## Crystals of space group Imm2, densities of states near the Fermi level

This table lists the densities of states near the Fermi level of 9 crystals of space group Imm2, which I calculated with PBE in FLEUR. I took the crystal structures as relaxed with PBEsol and did not relax them again. The column with the mean atomic mass comes from the formulas, not from the calculations.

```
crystal    mean atomic mass (u)  DOS within 0.2 eV of the Fermi level (states/eV per atom)
SrAl2Ga2                   56.2                                                       0.23
BaAl2Ga2                   66.1                                                       0.24
CaAl2Ga2                   46.7                                                       0.27
Zr2Hf2CN3                  74.2                                                       0.27
VWN2                       65.7                                                       0.50
TiNiPt                    100.5                                                       0.68
VNiPt                     101.6                                                       0.79
TiNbMo2                    83.2                                                       0.84
NiPt                      126.9                                                       1.52
```

- In this table NiPt reaches the highest density of states near the Fermi level, 1.52 states/eV per atom, while SrAl2Ga2 has the lowest density of states near the Fermi level, 0.23 states/eV per atom.
- On the whole, a higher mean atomic mass goes with a higher density of states near the Fermi level in this table.
- Compare BaAl2Ga2 with CaAl2Ga2. With 66.1 u against 46.7 u, BaAl2Ga2 has a higher mean atomic mass, yet its density of states near the Fermi level of 0.24 states/eV per atom is lower than the 0.27 states/eV per atom of CaAl2Ga2.
- In the series CaAl2Ga2 0.27 states/eV per atom, SrAl2Ga2 0.23 states/eV per atom, BaAl2Ga2 0.24 states/eV per atom, only one element changes, moving down a group of the periodic table, but the density of states near the Fermi level neither rises nor falls all the way.